The values in this table are formation energy and density for 6 crystals that contain ruthenium, calculated in ABINIT at the LDA level. The mean atomic mass is listed for reference. It is fixed by the formula rather than computed.

| crystal | mean atomic mass (u) | formation energy (eV/atom) | density (g/cm³) |
|---|---|---|---|
| VRuSi (half-Heusler) | 60.0 | -0.251 | 6.749 |
| AgRu3 (P4/mmm) | 102.8 | 0.360 | 12.281 |
| TaNbRu2 (P4/mmm) | 119.0 | -0.263 | 12.963 |
| NiRu3 (P-6m2) | 90.5 | 0.073 | 12.022 |
| RuOs3Si4 (Im-3m) | 98.0 | -0.473 | 13.180 |
| Ru3OsSi4 (Im-3m) | 75.7 | -0.627 | 10.308 |

The density is highest for RuOs3Si4, with 13.180 g/cm³, and lowest for VRuSi, with 6.749 g/cm³. If you compare mean atomic masses and densities, the crystals with the higher mean atomic masses mostly also have the higher densities. An example that does not fit is AgRu3 against RuOs3Si4: 102.8 u against 98.0 u in mean atomic mass, but 12.281 g/cm³ against 13.180 g/cm³ in density, so the density of AgRu3 is lower. Comparing the two, AgRu3 has the heavier atoms but the lower density. That is because its volume per atom of 13.90 Å³ is larger than the 12.35 Å³ of RuOs3Si4, and density is the mean atomic mass divided by this volume. Among the crystals, 3 contain silicon. Their average density is 10.079 g/cm³, against 12.422 g/cm³ for the rest of the table.